# Mean nearest-neighbour distance and formation energy across crystals of space group P-3m1 that contain chlorine

We calculate the mean nearest-neighbour distance and formation energy of 7 crystals of space group P-3m1 that contain chlorine with PET-OMAD-S, using UPET, and collect the results below. Unlike the other columns, the mean atomic mass follows from the formula rather than from the calculations.

```
crystal	mean atomic mass (u)	mean nearest-neighbour distance (Å)	formation energy (eV/atom)
Cu2AuCl3	71.7	2.489	-0.11
Cs2AlCuCl6	56.9	2.598	-1.58
Ag2AuCl3	86.5	2.721	-0.19
Na2HgCl3	58.8	2.841	-1.23
Cs3Sr2PbCl9	73.3	3.027	-2.06
CsRbCl2	72.3	3.326	-1.96
Cs2RbCl3	76.3	3.440	-1.97
```

In general, where the formation energy is higher, the mean nearest-neighbour distance is smaller. The trend fails for Ag2AuCl3 against Cs2AlCuCl6: Ag2AuCl3 leads in formation energy (-0.19 eV/atom against -1.58 eV/atom), but its mean nearest-neighbour distance is larger (2.721 Å against 2.598 Å).